**Electron affinity, ionisation energy and minimum direct gap of films with (10-10) faces**

For 8 films with (10-10) faces, electron affinity, ionisation energy and minimum direct gap were computed using PBE+D3(BJ) in SIESTA, and the results are collected below. Before these calculations, all structures had been relaxed using PBEsol.

```
crystal,crystal structure,film,electron affinity (eV),ionisation energy (eV),minimum direct gap (eV)
ZnTe(10-10),wurtzite,7.4 Å,3.030,5.120,2.1
AlP(10-10),wurtzite,13.4 Å,3.828,5.566,1.9
GaInO3(10-10),P6_3/mmc,5.8 Å,4.831,6.205,1.4
In6SbAs2P3(10-10),P31m,6.4 Å,4.127,5.035,1.3
CdSe(10-10),wurtzite,14.9 Å,4.467,5.734,1.3
AlInCu2O4(10-10),P-3m1,8.0 Å,4.344,4.866,1.0
GaSb(10-10),wurtzite,7.5 Å,3.806,4.419,0.8
CdO(10-10),wurtzite,6.3 Å,5.151,5.890,0.7
```

Of all entries, CdO(10-10) has the largest electron affinity (5.151 eV) and ZnTe(10-10) the smallest (3.030 eV). The ionisation energy mostly follows the electron affinity: the larger the one, the higher the other, with some exceptions. Compare AlInCu2O4(10-10) with ZnTe(10-10). The electron affinity of AlInCu2O4(10-10) is 4.344 eV, that of ZnTe(10-10) 3.030 eV, and yet the ionisation energy of AlInCu2O4(10-10) (4.866 eV) is lower than that of ZnTe(10-10) (5.120 eV). Averaged over the 3 crystals that contain oxygen, the electron affinity is 4.775 eV, against 3.852 eV for the rest.